The table below lists the net spin moment per atom and maximum atomic orbital moment of 8 crystals of two elements, all calculated with r2SCAN+SOC in VASP. We did not relax the structures with the same method: that step had already been done with r2SCAN.

<table>
<tr><th>crystal</th><th>structure</th><th>net moment per atom (μB)</th><th>max. orbital moment of an atom (μB)</th></tr>
<tr><td>MnB2</td><td>P6/mmm</td><td>0.98</td><td>0.01</td></tr>
<tr><td>Mn3Sn</td><td>Cu3Au type</td><td>2.82</td><td>0.01</td></tr>
<tr><td>CrB2</td><td>P6/mmm</td><td>0.67</td><td>0.01</td></tr>
<tr><td>InNi3</td><td>P6_3/mmc</td><td>0.21</td><td>0.02</td></tr>
<tr><td>CrPd4</td><td>I4/m</td><td>0.71</td><td>0.03</td></tr>
<tr><td>InFe</td><td>P6/mmm</td><td>1.20</td><td>0.06</td></tr>
<tr><td>MoO2</td><td>P4_2/mnm</td><td>0.67</td><td>0.06</td></tr>
<tr><td>NiO</td><td>CsCl type</td><td>1.00</td><td>0.11</td></tr>
</table>

The maximum atomic orbital moment and the net spin moment per atom do not appear to be related in any clear way here. The net spin moment per atom is largest for Mn3Sn, at 2.82 μB, and smallest for InNi3, at 0.21 μB.